The volume per atom, band gap and basal-plane lattice thermal conductivity at 300 K of crystals of space group R3m

The values in the table below are the volume per atom, band gap and basal-plane lattice thermal conductivity at 300 K of 6 crystals of space group R3m, calculated with r2SCAN using the unnamed plane-wave code.

| crystal | volume per atom (Å³) | band gap (eV) | basal-plane lattice thermal conductivity at 300 K (W/(m K)) |
|---|---|---|---|
| In7Sb3As4 | 31.34 | 0.00 | 10.9 |
| In5SbAsP3 | 28.08 | 0.00 | 14.6 |
| Ge11Sn3 | 25.42 | 0.00 | 24.7 |
| Al5Sb3P2 | 25.68 | 0.77 | 31.1 |
| Ga3B2P5 | 16.73 | 0.84 | 37.0 |
| Al7Sb6As | 28.50 | 0.82 | 39.8 |

The basal-plane lattice thermal conductivity at 300 K follows the band gap fairly well, in the sense that crystals whose band gap is larger mostly have a higher basal-plane lattice thermal conductivity at 300 K too. Ga3B2P5 and Al7Sb6As go against the trend. With a band gap of 0.84 eV, Ga3B2P5 lies above Al7Sb6As at 0.82 eV, while its basal-plane lattice thermal conductivity at 300 K is lower, at 37.0 W/(m K) against 39.8 W/(m K).